**Density of states near the Fermi level and mean nearest-neighbour distance across a set of crystals of space group I-4m2**

The table below collects the density of states near the Fermi level and mean nearest-neighbour distance of 16 crystals of space group I-4m2, all of them calculated with PBE in VASP 6.6.1.

```
crystal    DOS within 0.2 eV of the Fermi level (states/eV per atom)  mean nearest-neighbour distance (Å)
Ge4Sn                                                          0.065                                2.562
AlGa2AsN2                                                      0.073                                2.062
WGeO4                                                          0.107                                1.975
In5As2N3                                                       0.157                                2.321
NbMnO4                                                         0.249                                1.998
Ga2SbAsN2                                                      0.294                                2.217
NiPtGe                                                         0.329                                2.480
CoSbO4                                                         0.368                                1.944
AlSb                                                           0.399                                2.850
TiSi                                                           0.406                                2.516
YCoIrSi2                                                       0.437                                2.496
CaFeCoP2                                                       0.548                                2.373
Ti4CS                                                          0.567                                2.152
NbNiRuSi2                                                      0.567                                2.426
HfNbO4                                                         0.750                                2.054
Ti4AsC                                                         0.944                                2.183
```

The mean nearest-neighbour distance and the density of states near the Fermi level of these crystals do not appear to be related in any clear way. Of the crystals listed, Ti4AsC has the highest density of states near the Fermi level, 0.944 states/eV per atom, and Ge4Sn the lowest, at 0.065 states/eV per atom.